Table of basal-plane product of resistivity and mean free path, mean nearest-neighbour distance and c-axis Drude plasma energy for crystals that contain carbon

For this part of the report, 10 crystals that contain carbon were calculated with r2SCAN in the unnamed code, and their basal-plane product of resistivity and mean free path, mean nearest-neighbour distance and c-axis Drude plasma energy are given in the table.

```json
[
  {"crystal": "Nb2C", "structure": "CdI2 type", "basal-plane product of resistivity and mean free path (×10⁻¹⁶ Ω m²)": 27.1, "mean nearest-neighbour distance (Å)": 2.197, "c-axis Drude plasma energy (eV)": 3.29},
  {"crystal": "HfTaVC2", "structure": "R3m", "basal-plane product of resistivity and mean free path (×10⁻¹⁶ Ω m²)": 27.1, "mean nearest-neighbour distance (Å)": 2.159, "c-axis Drude plasma energy (eV)": 2.73},
  {"crystal": "TaAlC2", "structure": "R-3m", "basal-plane product of resistivity and mean free path (×10⁻¹⁶ Ω m²)": 17.9, "mean nearest-neighbour distance (Å)": 2.180, "c-axis Drude plasma energy (eV)": 4.40},
  {"crystal": "NbSi2C3", "structure": "P3m1", "basal-plane product of resistivity and mean free path (×10⁻¹⁶ Ω m²)": 15.9, "mean nearest-neighbour distance (Å)": 1.931, "c-axis Drude plasma energy (eV)": 2.54},
  {"crystal": "Hf2InC", "structure": "R-3m", "basal-plane product of resistivity and mean free path (×10⁻¹⁶ Ω m²)": 14.8, "mean nearest-neighbour distance (Å)": 2.484, "c-axis Drude plasma energy (eV)": 2.21},
  {"crystal": "Ti2NbC3", "structure": "P-3m1", "basal-plane product of resistivity and mean free path (×10⁻¹⁶ Ω m²)": 13.2, "mean nearest-neighbour distance (Å)": 2.185, "c-axis Drude plasma energy (eV)": 5.24},
  {"crystal": "Zr3C2", "structure": "P-3m1", "basal-plane product of resistivity and mean free path (×10⁻¹⁶ Ω m²)": 13.1, "mean nearest-neighbour distance (Å)": 2.285, "c-axis Drude plasma energy (eV)": 2.45},
  {"crystal": "NbSiC2", "structure": "P3m1", "basal-plane product of resistivity and mean free path (×10⁻¹⁶ Ω m²)": 12.2, "mean nearest-neighbour distance (Å)": 1.968, "c-axis Drude plasma energy (eV)": 4.20},
  {"crystal": "ZrHfCN", "structure": "R3m", "basal-plane product of resistivity and mean free path (×10⁻¹⁶ Ω m²)": 10.4, "mean nearest-neighbour distance (Å)": 2.296, "c-axis Drude plasma energy (eV)": 6.40},
  {"crystal": "Ti2C", "structure": "R-3m", "basal-plane product of resistivity and mean free path (×10⁻¹⁶ Ω m²)": 10.1, "mean nearest-neighbour distance (Å)": 2.109, "c-axis Drude plasma energy (eV)": 2.96}
]
```

Hf2InC had the largest mean nearest-neighbour distance of all the crystals, 2.484 Å, whereas the mean nearest-neighbour distance of NbSi2C3 was the smallest, 1.931 Å. Sorting the crystals by mean nearest-neighbour distance did not bring them into any recognisable order of c-axis Drude plasma energy. With a mean nearest-neighbour distance of 2.285 Å, Zr3C2 was almost level with ZrHfCN, which had 2.296 Å. The c-axis Drude plasma energy of the two, however, was 2.45 eV and 6.40 eV, a clear difference.